### Table of mean nearest-neighbour distance and formation energy for crystals that contain tin

Using VASP with PBEsol, I obtained the mean nearest-neighbour distance and formation energy of 16 crystals that contain tin, listed in the table below. The mean atomic mass follows from the formula alone and is not a result of the calculations.

| crystal | structure | mean nearest-neighbour distance (Å) | formation energy (eV/atom) | mean atomic mass (u) |
|---|---|---|---|---|
| TaSi5SnC5 | P3m1 | 1.95 | 0.18 | 42 |
| Ti2SnPbO6 | Amm2 | 1.96 | -2.39 | 52 |
| Y3Sn6N11 | P4bm | 2.08 | -0.23 | 57 |
| Ba3Ti2SnO9 | Pmm2 | 2.11 | -2.95 | 51 |
| Cu2ZnSnS4 | Pmn2_1 | 2.30 | -0.48 | 55 |
| NbSnPbC | P3m1 | 2.31 | 0.69 | 108 |
| Si4Sn | R3m | 2.39 | 0.11 | 46 |
| CoNi6Sn | P4/mmm | 2.47 | -0.08 | 66 |
| Pt3SnTe2Se3S3 | Pm | 2.48 | -0.35 | 108 |
| Ca3SnO | Pm-3m | 2.59 | -1.71 | 51 |
| NiCu8Sn3 | I-4m2 | 2.60 | 0.00 | 77 |
| Ni3Ag3Sn2 | Amm2 | 2.66 | 0.02 | 92 |
| CuAu2Sn3 | P-3m1 | 2.70 | -0.18 | 136 |
| NiCuAg4Sn2 | P-4m2 | 2.74 | -0.03 | 99 |
| CuAgSn2 | Pmm2 | 2.74 | 0.13 | 102 |
| SnPb4Te4Se | R3m | 3.15 | -0.39 | 154 |

In general, the mean nearest-neighbour distance is larger where the mean atomic mass is higher, though not in every case. This does not hold for NbSnPbC and NiCu8Sn3. Although the mean atomic mass of NbSnPbC is higher (108 u compared with 77 u), its mean nearest-neighbour distance of 2.31 Å is smaller than the 2.60 Å of NiCu8Sn3.

The comparison of Y3Sn6N11 with Si4Sn gives another exception. The mean atomic mass of Y3Sn6N11, 57 u, is higher than the 46 u of Si4Sn, whereas the mean nearest-neighbour distance of Y3Sn6N11, 2.08 Å, is smaller than the 2.39 Å of Si4Sn. The mean atomic mass of Ti2SnPbO6 (52 u) is close to that of Ca3SnO (51 u), whereas the mean nearest-neighbour distance is 1.96 Å for Ti2SnPbO6 and 2.59 Å for Ca3SnO. Of the crystals in the table, SnPb4Te4Se has the largest mean nearest-neighbour distance (3.15 Å) and TaSi5SnC5 the smallest (1.95 Å).